This screening covers 7 crystals of space group P2/c. For each crystal, the mean nearest-neighbour distance, effective electron mass and band gap were computed at the PBE level using GPAW 26.7.0.

```
crystal	mean nearest-neighbour distance (Å)	electron mass (mₑ)	band gap (eV)
NaAuTe4	2.7766	0.344	0.406
HfSnO4	2.0692	0.427	3.240
YTaO4	1.9908	1.801	4.034
YSbO4	2.0245	0.454	2.567
HfGeO4	1.9208	0.533	3.332
Na3SbO4	2.1271	0.378	2.222
ZnWO4	1.8844	1.330	2.830
```

Crystals with a larger effective electron mass tend to have a larger band gap. The trend is not strict. The trend does not hold for YSbO4 and HfSnO4. YSbO4 has a larger effective electron mass than HfSnO4 (0.454 mₑ and 0.427 mₑ). Its band gap of 2.567 eV is still smaller than the 3.240 eV of HfSnO4. The band gap of YTaO4 is the largest in this set, at 4.034 eV. At the other end, NaAuTe4 has a band gap of 0.406 eV.